### Minimum direct gap and effective hole mass of crystals of four elements

Values of minimum direct gap and effective hole mass are given for 14 crystals of four elements. All were obtained from PBEsol calculations performed with VASP.

```
crystal              minimum direct gap (eV)  hole mass (mₑ)
Y2AlGaN4 (Cm)                            1.4            3.25
Si2GeSnO8 (P3)                           3.4            2.52
K2TaNbO6 (C2)                            3.8            1.62
BaZrGa2O6 (R32)                          2.6            1.28
AlInBN3 (P2_1)                           2.5            0.94
NaYBr2Cl2 (R3m)                          3.8            0.92
ZrHf2Pb3O9 (P4mm)                        2.6            0.57
Zn4PbSeS4 (R3m)                          1.2            0.45
SrAg4Se2I2 (P4/mmm)                      0.9            0.42
GaInBN3 (Imm2)                           1.1            0.35
ScAgSeS (R3m)                            1.4            0.26
Al2GaIn2P5 (C2)                          1.8            0.25
BaSrMg4Sb4 (P2/m)                        0.8            0.22
Ga5InAs4P2 (R3)                          0.4            0.12
```

The table shows a tendency for the effective hole mass to rise with the minimum direct gap. NaYBr2Cl2 and Y2AlGaN4 are one exception. NaYBr2Cl2 has the larger minimum direct gap of the two, 3.8 eV compared with 1.4 eV, while its effective hole mass, 0.92 mₑ, is smaller than that of Y2AlGaN4, 3.25 mₑ. Of the crystals listed, Y2AlGaN4 has the largest effective hole mass (3.25 mₑ) and Ga5InAs4P2 the smallest (0.12 mₑ).